# Crystals of three elements: calculated maximum zone-centre phonon frequency without LO shift, band gap and volume per atom

This table gives maximum zone-centre phonon frequency without LO shift, band gap and volume per atom for 15 crystals of three elements. The values are not measured. They were calculated with r2SCAN+rVV10, using the unnamed code. The mean atomic mass follows from the chemical formula alone, so it is not a calculated result.

| crystal | structure | max. phonon at Γ, no LO shift (cm⁻¹) | mean atomic mass (u) | band gap (eV) | volume per atom (Å³) |
|---|---|---|---|---|---|
| NaAuSe | P4/nmm | 180.20 | 100 | 0.00 | 20.9 |
| WMoSe4 | P-6m2 | 354.32 | 99 | 1.03 | 20.7 |
| In2ICl | Amm2 | 132.56 | 98 | 1.00 | 32.7 |
| MoTeS | R3m | 414.79 | 85 | 0.60 | 21.4 |
| Zn2TeSe | P3m1 | 214.27 | 84 | 1.00 | 25.3 |
| Lu2Hf2O7 | Fd-3m | 816.73 | 74 | 3.11 | 12.5 |
| W3MoO8 | P-6m2 | 749.98 | 65 | 0.41 | 11.3 |
| GeSb2S4 | R3m | 295.89 | 63 | 0.24 | 23.3 |
| K5AgSe3 | P-62m | 175.11 | 60 | 1.40 | 35.3 |
| LiCd2P2 | I4/mmm | 241.67 | 59 | 0.00 | 20.7 |
| Cu3AgO2 | R-3m | 642.83 | 55 | 0.93 | 13.9 |
| MgCdS2 | P3m1 | 334.64 | 50 | 2.47 | 23.8 |
| SrTiO3 | cubic perovskite | 542.74 | 37 | 2.27 | 11.8 |
| ZnSeO4 | I4_1/a | 840.81 | 35 | 2.91 | 11.4 |
| AlB2N3 | Fmm2 | 1220.34 | 15 | 3.38 | 10.0 |

As a rule of thumb for this table, the higher the maximum zone-centre phonon frequency without LO shift, the smaller the volume per atom. Not every pair of crystals follows it. The tendency does not hold for MgCdS2 and NaAuSe. For MgCdS2, the maximum zone-centre phonon frequency without LO shift is 334.64 cm⁻¹ and the volume per atom is 23.8 Å³. For NaAuSe, they are 180.20 cm⁻¹ and 20.9 Å³. So MgCdS2 has the higher maximum zone-centre phonon frequency without LO shift but the larger volume per atom. Likewise, MoTeS does not follow the tendency when set against LiCd2P2. With 414.79 cm⁻¹, MoTeS has the higher maximum zone-centre phonon frequency without LO shift, while LiCd2P2 has 241.67 cm⁻¹. The volume per atom of MoTeS, however, is larger: 21.4 Å³, where LiCd2P2 has 20.7 Å³. For the 5 crystals that contain oxygen, the mean maximum zone-centre phonon frequency without LO shift is 718.62 cm⁻¹, compared with 356.38 cm⁻¹ for the others. The maximum zone-centre phonon frequency without LO shift is highest for AlB2N3, at 1220.34 cm⁻¹, and lowest for In2ICl, at 132.56 cm⁻¹.